Here we list 15 crystals of space group I4mm together with their elastic constant C44 and elastic constant C12. The values are results of PBEsol calculations that we run in the unnamed code. The column for mean atomic mass comes from the formula alone. Calculations of this kind do not show whether all of these crystals can be made, and some of them exist only on paper.

\begin{tabular}{lrrr}
\hline
crystal & mean atomic mass (u) & C44 (GPa) & C12 (GPa) \\
\hline
InNiCu & 79 & 70 & 142.3 \\
TaWGe & 146 & 60 & 172.5 \\
HfTi2CN2 & 52 & 169 & 192.5 \\
Ti2MoCN2 & 39 & 135 & 302.7 \\
AlCuRu & 64 & 116 & 169.5 \\
Ti2NbC2N & 38 & 182 & 190.9 \\
SrMg2ZnIn & 63 & 27 & 37.7 \\
SrMg2InSn & 74 & 31 & 23.7 \\
HfTaNbC3 & 81 & 185 & 215.1 \\
BaTa2Al2Pb3O12 & 68 & 112 & 116.1 \\
AlNiCu & 50 & 118 & 174.8 \\
Al3NiRu & 48 & 106 & 141.8 \\
NbVMo & 80 & 27 & 150.0 \\
BaPdSiGe2 & 83 & 53 & 55.1 \\
WSiGe & 95 & 177 & 134.4 \\
\hline
\end{tabular}

As a rule, where the elastic constant C12 is higher, the elastic constant C44 is higher too. The tendency does not hold for TaWGe and WSiGe. With 172.5 GPa against 134.4 GPa, TaWGe has the higher elastic constant C12, yet its elastic constant C44 (60 GPa) is lower than that of WSiGe (177 GPa). We see the same break for NbVMo compared with BaTa2Al2Pb3O12. The elastic constant C12 of NbVMo is higher, at 150.0 GPa against 116.1 GPa for BaTa2Al2Pb3O12, while its elastic constant C44 is lower, at 27 GPa against 112 GPa.